The following entries cover 9 crystals of space group Pmn2_1. Their volume per atom and formation energy are calculated values, obtained with PET-OMAD-S in UPET. Mean atomic masses are derived from the formulae, not from the calculations.

| crystal | volume per atom (Å³) | formation energy (eV/atom) | mean atomic mass (u) |
|---|---|---|---|
| Al3AsP2 | 21.231 | -0.5197 | 36.3 |
| ScNbSi2 | 16.135 | -0.8061 | 48.5 |
| ScVAlAs | 16.260 | -0.4598 | 49.5 |
| ZnBeSe2 | 19.459 | -0.7260 | 58.1 |
| CdAg2GeS4 | 22.257 | -0.3522 | 66.1 |
| Y2Ru2SiGe | 17.776 | -0.8116 | 80.1 |
| In2AsP | 26.769 | -0.1982 | 83.9 |
| Cd2SeS | 26.381 | -0.5960 | 84.0 |
| Ti2AlPt2As | 15.408 | -0.8084 | 98.0 |

On the whole, the formation energy is higher where the volume per atom is larger. The tendency does not hold for ZnBeSe2 and ScVAlAs. With a volume per atom of 19.459 Å³, ZnBeSe2 exceeds ScVAlAs (16.260 Å³), while its formation energy of -0.7260 eV/atom is lower than the -0.4598 eV/atom of ScVAlAs. A further exception is found in Y2Ru2SiGe and ScNbSi2. Although the volume per atom of Y2Ru2SiGe is larger, at 17.776 Å³ compared with 16.135 Å³, its formation energy (-0.8116 eV/atom) is lower than that of ScNbSi2 (-0.8061 eV/atom). No crystal in the table exceeds the formation energy of In2AsP, which is -0.1982 eV/atom, and none falls below that of Y2Ru2SiGe, which is -0.8116 eV/atom. Although the volume per atom of ScNbSi2 (16.135 Å³) is close to that of ScVAlAs (16.260 Å³), the formation energy is -0.8061 eV/atom for the one and -0.4598 eV/atom for the other.